For 8 crystals of space group R3, we compute the formation energy and volume per atom with N12, using VASP, and collect the results in the table below. The column for mean atomic mass needs no calculation, since the formula alone determines it.

| crystal | formation energy (eV/atom) | mean atomic mass (u) | volume per atom (Å³) |
|---|---|---|---|
| TiZn2GeO6 | -1.96 | 34.73 | 9.747 |
| ZrTiZn2O6 | -2.44 | 36.58 | 10.774 |
| TiZn2SnO6 | -1.95 | 39.33 | 10.623 |
| HfTiZn2O6 | -2.48 | 45.31 | 10.655 |
| TiZn2PbO6 | -1.67 | 48.18 | 11.134 |
| Co3NiSi3Ge | -0.73 | 49.05 | 11.150 |
| Co3PdSi3Ge | -0.66 | 55.01 | 11.828 |
| Co3IrSi3Ge | -0.75 | 65.74 | 11.677 |

Of all the crystals here, Co3PdSi3Ge shows the largest volume per atom, at 11.828 Å³, while TiZn2GeO6 shows the smallest volume per atom, at 9.747 Å³. Crystals with a larger volume per atom tend to have a higher mean atomic mass as well. Compared with TiZn2SnO6, ZrTiZn2O6 goes against the trend. It has a larger volume per atom, 10.774 Å³ instead of 10.623 Å³, and still its mean atomic mass of 36.58 u is lower than the 39.33 u of TiZn2SnO6.